### Density of states near the Fermi level, surface energy and work function for a set of films with (010) faces

For 15 films with (010) faces, density of states near the Fermi level, surface energy and work function were computed with GPAW at the PBEsol level and are collected below.

| crystal | crystal structure | film | DOS within 0.2 eV of the Fermi level (states/eV per atom) | surface energy (J/m²) | work function (eV) |
|---|---|---|---|---|---|
| TiIrSi(010) | Pnma | 7.7 Å | 0.8 | 2.8 | 4.7 |
| CrFeB2(010) | Pmc2_1 | 8.1 Å | 0.7 | 3.7 | 4.6 |
| HfTiSi2(010) | P2_1/m | 9.2 Å | 0.5 | 2.1 | 3.8 |
| Pt6Te5S(010) | Cm | 11.7 Å | 0.4 | 1.0 | 4.9 |
| Al2CoPt(010) | Pmc2_1 | 15.5 Å | 0.7 | 2.2 | 4.9 |
| NbSn2(010) | Fddd | 7.4 Å | 0.8 | 1.4 | 4.1 |
| BaScGa8(010) | C2/m | 9.2 Å | 0.3 | 0.6 | 3.8 |
| TaW2Mo3(010) | Cmm2 | 4.5 Å | 1.1 | 3.1 | 4.7 |
| HfTiN2(010) | Pmmn | 4.4 Å | 0.5 | 1.6 | 2.8 |
| Ti2AlSi3(010) | Amm2 | 3.6 Å | 1.0 | 2.2 | 4.5 |
| VGeSn(010) | Fdd2 | 11.2 Å | 0.9 | 1.1 | 4.3 |
| ScCu(010) | Cmcm | 9.9 Å | 0.9 | 1.3 | 3.5 |
| HfTi2N3(010) | C2/c | 13.8 Å | 0.4 | 3.0 | 3.1 |
| FeNiB2(010) | Amm2 | 7.1 Å | 0.6 | 3.3 | 4.8 |
| TiAl2(010) | Pmmn | 7.5 Å | 0.8 | 1.7 | 4.1 |

In this set, density of states near the Fermi level and work function appear unrelated. Among all entries, TaW2Mo3(010) has the highest density of states near the Fermi level at 1.1 states/eV per atom, while BaScGa8(010) has the lowest at 0.3 states/eV per atom.